### Calculated change in volume per atom, density of states near the Fermi level and distance to the site's neighbours of point defects in crystals that contain titanium

The table lists change in volume per atom, density of states near the Fermi level and distance to the site's neighbours for 12 point defects in crystals that contain titanium, calculated with PBEsol in VASP 6.6.1.

| crystal | crystal structure | defect | change in volume (%) | DOS within 0.4 eV of the Fermi level (states/eV per atom) | mean distance to neighbours (Å) |
|---|---|---|---|---|---|
| Sr2TiNbO6 | P4/mmm | 16.7% N | 0.4 | 0.041 | 2.00 |
| TiN | rock salt | 12.5% Sc | 2.1 | 0.397 | 2.15 |
| Ti2GaC | P6_3/mmc | 25% B | 1.8 | 0.465 | 2.15 |
| HfTiN2 | P4/mmm | 6.25% P | 3.4 | 0.392 | 2.37 |
| TiNbSi4 | Amm2 | Ta-doped, cell of 30 atoms | 0.7 | 0.417 | 2.67 |
| TiTaSi4 | P2/c | 25% Zr | 2.1 | 0.275 | 2.72 |
| Ti2W5 | Fmmm | 12.5% Zr | 1.0 | 0.830 | 2.77 |
| HfTi3Si8 | Amm2 | Ge-doped, cell of 36 atoms | 0.5 | 0.284 | 2.80 |
| Ti3Au | Pm-3n | 12.5% Ag | 0.2 | 1.105 | 2.83 |
| Ti2AlN | P6_3/mmc | 25% Zn | −0.2 | 0.449 | 2.88 |
| Ti8Al4CN3 | P-3m1 | 25% Ga | −0.5 | 0.433 | 2.88 |
| Ti3In | P6_3/mmc | Ag-doped, cell of 24 atoms | −0.9 | 1.252 | 2.90 |

HfTiN2 with 6.25% P has the largest change in volume per atom in the table, 3.4 %, and Ag-doped Ti3In the smallest, −0.9 %. Crystals with a larger change in volume per atom mostly have a smaller distance to the site's neighbours. An exception: TiTaSi4 with 25% Zr has a larger change in volume per atom than Sr2TiNbO6 with 16.7% N (2.1 % against 0.4 %), while its distance to the site's neighbours is larger (2.72 Å against 2.00 Å).